Maximum shift of a host atom and outward shift of the neighbours of point defects in crystals that contain gallium: calculated values

In the table that follows, 8 point defects in crystals that contain gallium are listed together with their maximum shift of a host atom and outward shift of the neighbours. These values were not measured but calculated, with PBEsol in VASP 6.6.1.

```
crystal	crystal structure	defect	max. shift of a host atom (Å)	mean outward shift of neighbours (Å)
GaAlSb2	P3m1	Sb-on-Ga antisite, cell of 36 atoms	0.265	0.25
Ga5InN6	Cm	In-on-Ga antisite (site 5 of 5), cell of 36 atoms	0.173	0.15
GaAl3N4	Cm	N vacancy (site 2 of 4), −2.25% biaxial strain in the (001) plane, cell of 31 atoms	0.208	-0.06
KGa3	I-4m2	K vacancy (16-fold site), cell of 23 atoms	0.316	-0.07
GaBO3	R-3c	B-on-Ga antisite, cell of 40 atoms	0.309	-0.08
AlGaIn2As4	R3m	Al-on-In antisite (site 1 of 2), cell of 32 atoms	0.135	-0.12
AlGa3InP5	R3m	Ga vacancy (site 1 of 3), cell of 39 atoms	0.184	-0.13
Al5GaSb6	Pm	Sb vacancy (site 6 of 6), cell of 23 atoms	0.832	-0.26
```

The values of the maximum shift of a host atom spanned the range between the Al-on-In antisite in AlGaIn2As4, with 0.135 Å, and the Sb vacancy in Al5GaSb6, with 0.832 Å. The maximum shift of a host atom and the outward shift of the neighbours did not show any clear connection here.